# Band gap, mean nearest-neighbour distance and formation energy for a set of crystals of space group Cc

Calculated band gap, mean nearest-neighbour distance and formation energy are tabulated for 7 crystals of space group Cc. Calculations were done with rev-vdW-DF2 in VASP 6.6.1.

```
crystal  band gap (eV)  mean nearest-neighbour distance (Å)  formation energy (eV/atom)
WMoSe4             0.9                               2.5414                      -0.617
MoBr2O2            1.1                               2.0386                      -1.535
ReMoS4             0.0                               2.3901                      -0.727
Ge4Se3S            0.7                               2.5402                      -0.286
WMoS4              0.9                               2.4106                      -1.006
Hg4Se3S            0.8                               2.5258                      -0.122
WMoTe4             0.8                               2.7324                      -0.151
```

The highest formation energy is found for Hg4Se3S (-0.122 eV/atom), the lowest for MoBr2O2 (-1.535 eV/atom). Where the formation energy is higher, the mean nearest-neighbour distance is usually larger as well. The trend is not followed by Hg4Se3S and WMoSe4. The formation energy of Hg4Se3S is higher (-0.122 eV/atom, against -0.617 eV/atom for WMoSe4), while the mean nearest-neighbour distance of Hg4Se3S, at 2.5258 Å, is smaller than the 2.5414 Å of WMoSe4. The mean formation energy is -0.342 eV/atom for the 3 crystals that contain selenium and -0.855 eV/atom for all others. Going down a group in the series WMoS4 -1.006 eV/atom, WMoSe4 -0.617 eV/atom, WMoTe4 -0.151 eV/atom, the formation energy goes up at every step.